The formation energy and density of states near the Fermi level of 13 crystals of space group P4mm were calculated with PBEsol in GPAW 26.7.0, and the results are collected in the following table. The mean atomic mass is simply obtained from the formula of each crystal, not from the calculations.

```
crystal      formation energy (eV/atom)  DOS within 0.2 eV of the Fermi level (states/eV per atom)  mean atomic mass (u)
TiCu2W                            0.159                                                        1.1                 89.70
MnFeCo3Pd3                        0.015                                                        1.0                 75.86
MnCoPdPt                         −0.037                                                        0.9                103.84
CoSbS3                           −0.183                                                        0.7                 55.37
InCoCu2                           0.144                                                        0.7                 75.21
Ti2Ga2GeSn                       −0.381                                                        0.6                 71.09
KTiO3                            −2.256                                                        0.5                 26.99
Co2AgPd2Si5                      −0.247                                                        0.5                 57.90
Ta3V3N4                          −1.052                                                        0.5                 75.17
TaMo2SbN2                        −0.137                                                        0.4                 87.10
In4Au3Sn                         −0.100                                                        0.4                146.11
Al3Ni2Cu                         −0.425                                                        0.4                 43.65
ZnInCdNi                          0.021                                                        0.3                 87.83
```

As a rule, though not without exceptions, a higher mean atomic mass goes together with a higher formation energy in this table. One exception is In4Au3Sn compared with InCoCu2. Its mean atomic mass of 146.11 u exceeds the 75.21 u of InCoCu2, while its formation energy of −0.100 eV/atom is lower than the 0.144 eV/atom of InCoCu2. For the 3 crystals that contain titanium, the formation energy averages −0.826 eV/atom, whereas the remaining crystals have a mean of −0.200 eV/atom.